**Calculated lattice parameter a and density of crystals of space group P-43m that contain antimony**

For 13 crystals of space group P-43m that contain antimony, the lattice parameter a and density were calculated with LDA using CP2K and are given below. The column with the mean atomic mass follows from the formula alone.

| crystal | mean atomic mass (u) | a (Å) | density (g/cm³) |
|---|---|---|---|
| Ga4Sb3P | 84.4 | 5.894 | 5.48 |
| Mg3Cu3Sb4 | 75.1 | 6.184 | 5.27 |
| In3BSb4 | 105.3 | 6.145 | 6.03 |
| Al4Sb3P | 63.0 | 5.929 | 4.02 |
| In4BiSb3 | 129.2 | 6.506 | 6.23 |
| B4Sb3P | 54.9 | 5.012 | 5.80 |
| In4Sb3P | 106.9 | 6.307 | 5.66 |
| B4SbP3 | 32.2 | 4.666 | 4.22 |
| In4Sb3As | 112.4 | 6.360 | 5.80 |
| GaB3Sb4 | 73.6 | 5.414 | 6.16 |
| Al4SbP3 | 40.3 | 5.595 | 3.06 |
| Al4Sb3As | 68.5 | 5.984 | 4.25 |
| AlGa3Sb4 | 90.4 | 6.068 | 5.38 |

In general, the mean atomic mass is higher where the lattice parameter a is larger. Mg3Cu3Sb4 and AlGa3Sb4 run against this tendency. The lattice parameter a is 6.184 Å for Mg3Cu3Sb4 and 6.068 Å for AlGa3Sb4, but the mean atomic mass of Mg3Cu3Sb4, 75.1 u, is lower than that of AlGa3Sb4, 90.4 u. Another case is Al4Sb3P, whose lattice parameter a (5.929 Å) is larger than that of GaB3Sb4 (5.414 Å), while its mean atomic mass (63.0 u) is lower than that of GaB3Sb4 (73.6 u). Averaged over the 4 crystals that contain boron, the lattice parameter a is 5.309 Å, compared with 6.092 Å for the rest.